Here are longitudinal speed of sound, minimum optical phonon frequency, estimated Vickers hardness and mean nearest-neighbour distance for 7 crystals of space group Cm. Every value was calculated with SevenNet-l3i5, using SevenNet 0.13.0.

```json
[
  {"crystal": "Si5Ge6Sn", "longitudinal speed of sound (km/s)": 5.2, "min. optical phonon at Γ (cm⁻¹)": 59.5, "estimated Vickers hardness (GPa)": 5.0, "mean nearest-neighbour distance (Å)": 2.439},
  {"crystal": "AlGa3In2Sb6", "longitudinal speed of sound (km/s)": 3.2, "min. optical phonon at Γ (cm⁻¹)": 30.5, "estimated Vickers hardness (GPa)": 2.4, "mean nearest-neighbour distance (Å)": 2.723},
  {"crystal": "AlGa5N6", "longitudinal speed of sound (km/s)": 7.4, "min. optical phonon at Γ (cm⁻¹)": 137.2, "estimated Vickers hardness (GPa)": 14.7, "mean nearest-neighbour distance (Å)": 1.945},
  {"crystal": "Ga2In3Sb3As2", "longitudinal speed of sound (km/s)": 3.5, "min. optical phonon at Γ (cm⁻¹)": 36.5, "estimated Vickers hardness (GPa)": 2.6, "mean nearest-neighbour distance (Å)": 2.650},
  {"crystal": "Ga4InSb5", "longitudinal speed of sound (km/s)": 3.0, "min. optical phonon at Γ (cm⁻¹)": 38.6, "estimated Vickers hardness (GPa)": 2.5, "mean nearest-neighbour distance (Å)": 2.699},
  {"crystal": "Al2B2SbAs3", "longitudinal speed of sound (km/s)": 4.8, "min. optical phonon at Γ (cm⁻¹)": 66.8, "estimated Vickers hardness (GPa)": 5.0, "mean nearest-neighbour distance (Å)": 2.234},
  {"crystal": "Ga7SbAs2P4", "longitudinal speed of sound (km/s)": 4.9, "min. optical phonon at Γ (cm⁻¹)": 56.8, "estimated Vickers hardness (GPa)": 5.1, "mean nearest-neighbour distance (Å)": 2.414}
]
```

In general, a larger mean nearest-neighbour distance goes with a lower estimated Vickers hardness in this table. Compare Ga7SbAs2P4 with Al2B2SbAs3: Ga7SbAs2P4 has the larger mean nearest-neighbour distance, 2.414 Å against 2.234 Å, while its estimated Vickers hardness of 5.1 GPa is higher than the 5.0 GPa of Al2B2SbAs3. Of all entries, AlGa3In2Sb6 shows the largest mean nearest-neighbour distance, 2.723 Å, and AlGa5N6 the smallest, 1.945 Å.